# Crystals of space group Cm: density, Debye temperature, volume per atom and longitudinal speed of sound

The table below lists the density, Debye temperature, volume per atom and longitudinal speed of sound of 17 crystals of space group Cm, as calculated with MACE-MPA-0 in MACE.

```
crystal        density (g/cm³)  elastic Debye temperature (K)  volume per atom (Å³)  longitudinal speed of sound (km/s)
Sc3AlGaInN6               5.45                          675.8                  10.9                               7.967
ZrCrCN                    6.81                          597.2                  10.3                               7.124
HfW3Si5                  10.85                          444.0                  14.8                               5.925
ScGa3In2N6                5.79                          446.5                  13.6                               5.899
Zn5FeO6                   5.27                          363.2                  12.6                               5.670
Ta3AsP2                  11.65                          429.6                  16.1                               5.665
Al3GaInAs3P2              3.92                          347.8                  23.4                               5.649
Al2Ga4Sb2AsP3             4.27                          330.7                  24.1                               5.236
AlGa4SbAs4                4.89                          283.4                  24.7                               4.538
AlGa5In2As8               4.98                          266.2                  25.1                               4.396
GaCd2CuTe4                5.53                          169.6                  32.6                               3.215
Zn2Cd2HgTe5               5.86                          165.7                  33.9                               3.147
SnPbBiSbCl2O4             6.63                          195.7                  19.8                               3.097
Cs4Si2As3P                4.00                          148.0                  35.0                               2.925
Ge2Sn2TeSe3               5.68                          167.0                  27.3                               2.750
ZnCdGe2O4                 5.00                          182.1                  16.1                               2.523
GeSn3Pb4                  6.98                          105.6                  37.4                               2.414
```

As a rule, though with some exceptions, the crystals with a higher longitudinal speed of sound are also those with a higher Debye temperature. One departure concerns Zn2Cd2HgTe5 and ZnCdGe2O4. With a longitudinal speed of sound of 3.147 km/s, Zn2Cd2HgTe5 exceeds ZnCdGe2O4 (2.523 km/s), while its Debye temperature, at 165.7 K, is lower than that of ZnCdGe2O4, at 182.1 K. A similar exception is presented by GaCd2CuTe4 and SnPbBiSbCl2O4. Of the two, GaCd2CuTe4 has the higher longitudinal speed of sound (3.215 km/s and 3.097 km/s, respectively), while its Debye temperature of 169.6 K is nonetheless lower than the value of 195.7 K obtained for SnPbBiSbCl2O4. Separating out the 3 crystals that contain nitrogen gives a mean Debye temperature of 573.2 K for this group and 257.0 K for the others. At the extremes of the table are Sc3AlGaInN6, whose Debye temperature of 675.8 K is the highest Debye temperature listed, and GeSn3Pb4, whose Debye temperature of 105.6 K is the lowest Debye temperature. Whether all of these crystals can actually be made is not something calculations of this kind reveal, and several exist only on paper.